# Volume per atom and effective electron mass of selected crystals that contain selenium

The table lists the volume per atom and effective electron mass of 10 crystals that contain selenium, calculated with PBEsol in GPAW 26.7.0.

```
crystal	volume per atom (Å³)	electron mass (mₑ)
HfSnSe2S2 (C2)	29.04	0.60
AlAuSeS (Cc)	22.00	0.36
GaTlSeS (Fmmm)	24.15	0.32
Ga3In5Se8 (C2)	25.26	0.29
Mg4TeSe3 (P3m1)	27.80	0.19
SrMgSe2 (P4/mmm)	25.76	0.12
Zn4TeSe2S (Cm)	22.78	0.11
ZnIn2Se4 (Aem2)	26.34	0.10
ZnCdSe2 (P-4m2)	25.04	0.07
ZnCd4Se4S (Cm)	26.02	0.07
```

No clear link between the volume per atom and the effective electron mass can be seen here. Averaged over the 4 crystals that contain zinc, the effective electron mass is 0.09 mₑ, against 0.31 mₑ for the rest.

Not every crystal here need be one that can be made, since some exist only on paper, and the calculations do not settle this.